## Calculated maximum shift of a host atom and density of states near the Fermi level of point defects in crystals that contain silicon

For 10 point defects in crystals that contain silicon, the maximum shift of a host atom and density of states near the Fermi level were calculated with LDA using VASP, and the results are given below.

<table>
<tr><th>crystal</th><th>crystal structure</th><th>defect</th><th>max. shift of a host atom (Å)</th><th>DOS within 0.4 eV of the Fermi level (states/eV per atom)</th></tr>
<tr><td>NbSiC2</td><td>P3m1</td><td>Nb vacancy (site 1 of 2), cell of 31 atoms</td><td>0.11</td><td>0.24</td></tr>
<tr><td>Si3Ge2C</td><td>P3m1</td><td>Ge vacancy (site 1 of 2), cell of 23 atoms</td><td>0.49</td><td>0.24</td></tr>
<tr><td>CoNiSi4</td><td>R-3m</td><td>Co vacancy, cell of 23 atoms</td><td>0.12</td><td>0.25</td></tr>
<tr><td>Hf2Si</td><td>I4/mcm</td><td>H interstitial, cell of 25 atoms</td><td>0.04</td><td>0.41</td></tr>
<tr><td>Co3NiSi8</td><td>I4/mmm</td><td>Co vacancy (site 1 of 2), cell of 23 atoms</td><td>0.08</td><td>0.25</td></tr>
<tr><td>CoSi2</td><td>fluorite</td><td>Si interstitial, cell of 49 atoms</td><td>2.04</td><td>0.26</td></tr>
<tr><td>MnCo2Si</td><td>Heusler</td><td>Mn vacancy, cell of 31 atoms</td><td>0.04</td><td>0.54</td></tr>
<tr><td>WSi2</td><td>I4/mmm</td><td>W vacancy, cell of 26 atoms</td><td>0.04</td><td>0.16</td></tr>
<tr><td>Ti2NiRuSi2</td><td>R-3m</td><td>Ru-on-Si antisite, cell of 24 atoms</td><td>0.22</td><td>0.57</td></tr>
<tr><td>Ta5Si3</td><td>I4/mcm</td><td>Si vacancy (10-fold site), cell of 31 atoms</td><td>0.06</td><td>0.37</td></tr>
</table>

The density of states near the Fermi level and the maximum shift of a host atom show no clear relation in this table. The Ru-on-Si antisite in Ti2NiRuSi2 has the highest density of states near the Fermi level, 0.57 states/eV per atom, while the W vacancy in WSi2 has the lowest, 0.16 states/eV per atom.